### Sulfur-doped crystals that contain fluorine and their calculated gap between filled and empty levels and maximum atomic spin moment

This table gives the gap between filled and empty levels and maximum atomic spin moment of 10 sulfur-doped crystals that contain fluorine as calculated with PBE in VASP.

| crystal | crystal structure | defect | gap between filled and empty levels (eV) | max. spin moment of an atom (μB) |
|---|---|---|---|---|
| AgHF2 | R-3m | S-doped, cell of 32 atoms | 0.0 | 0.2 |
| NaBiF4 | R-3m | S-doped, cell of 24 atoms | 0.0 | 0.5 |
| CaCuF4 | I4/mcm | S-doped, cell of 24 atoms | 0.0 | 0.7 |
| Na2BrF | P4/mmm | S-doped, cell of 32 atoms | 0.0 | 0.5 |
| MnCoF4 | Cmm2 | S-doped, cell of 24 atoms | 0.3 | 4.6 |
| Sc2H3F3 | R32 | S-doped, cell of 32 atoms | 0.4 | 0.2 |
| Ca3PbF8 | Pm-3m | S-doped, cell of 24 atoms | 0.5 | 0.3 |
| BaSrCl2F2 | Imma | S-doped, cell of 24 atoms | 0.5 | 0.5 |
| CrF3 | R-3c | S-doped, cell of 32 atoms | 0.9 | 2.8 |
| MgF2 | P4_2/mnm | S-doped, +1.5% biaxial strain in the (001) plane, cell of 24 atoms | 1.1 | 0.5 |

Between the maximum atomic spin moment and the gap between filled and empty levels, no consistent trend can be seen here.